Calculations with G0W0@PBEsol in VASP 6.6.1 gave the minimum direct gaps of the 7 crystals that contain oxygen in this table. A separate method, HSE06, was used to relax the structures first. The mean atomic mass follows directly from the formula and is not a calculated value.

| crystal | minimum direct gap (eV) | mean atomic mass (u) |
|---|---|---|
| PbTiO3 (P4mm) | 3.98 | 61 |
| Ba2TiSnO6 (P4mm) | 4.83 | 54 |
| Ba2ZrTiO6 (P4mm) | 4.22 | 51 |
| SrSnO3 (Imma) | 3.50 | 51 |
| GaCuO2 (R-3m) | 3.10 | 41 |
| Nb2MoO8 (Cmm2) | 3.14 | 37 |
| SrSc2ZrO6 (P4/mmm) | 2.51 | 36 |

The largest minimum direct gap belongs to Ba2TiSnO6, at 4.83 eV, and the smallest minimum direct gap to SrSc2ZrO6, at 2.51 eV. Crystals with a higher mean atomic mass mostly have a larger minimum direct gap. PbTiO3 breaks this tendency: its mean atomic mass is higher than that of Ba2TiSnO6 (61 u against 54 u), yet its minimum direct gap is smaller (3.98 eV against 4.83 eV).